### Results for potassium-doped crystals: substitution energy and change in volume per atom

For 7 potassium-doped crystals, the table gives the substitution energy and change in volume per atom as calculated with PET-OMAD-S in UPET.

<table>
<tr><th>crystal</th><th>crystal structure</th><th>defect</th><th>substitution energy (eV)</th><th>change in volume (%)</th></tr>
<tr><td>SrPb3Se2S2</td><td>R-3m</td><td>K-doped, cell of 32 atoms</td><td>2.0</td><td>0.0</td></tr>
<tr><td>BaPtSi3</td><td>I4mm</td><td>K-doped, cell of 25 atoms</td><td>1.8</td><td>−0.8</td></tr>
<tr><td>BaMoO3</td><td>cubic perovskite</td><td>K-doped, cell of 40 atoms</td><td>1.6</td><td>−0.9</td></tr>
<tr><td>BaFe2AsP</td><td>I4mm</td><td>K-doped, cell of 25 atoms</td><td>1.5</td><td>−0.1</td></tr>
<tr><td>BaSrSi4</td><td>P2/m</td><td>K-doped, cell of 24 atoms</td><td>1.2</td><td>0.1</td></tr>
<tr><td>NaLuS2</td><td>R-3m</td><td>K-doped, cell of 28 atoms</td><td>0.1</td><td>2.1</td></tr>
<tr><td>CsRb3</td><td>Fm-3m</td><td>K-doped, cell of 32 atoms</td><td>0.0</td><td>−2.3</td></tr>
</table>

Of the crystals listed, K-doped SrPb3Se2S2 has the highest substitution energy, at 2.0 eV, and K-doped CsRb3 the lowest substitution energy, at 0.0 eV. The values of substitution energy and change in volume per atom in the table appear unrelated. The 4 crystals that contain barium have a mean substitution energy of 1.5 eV, the others one of 0.7 eV. All defects are taken as neutral, with energies for atoms exchanged with the pure elements.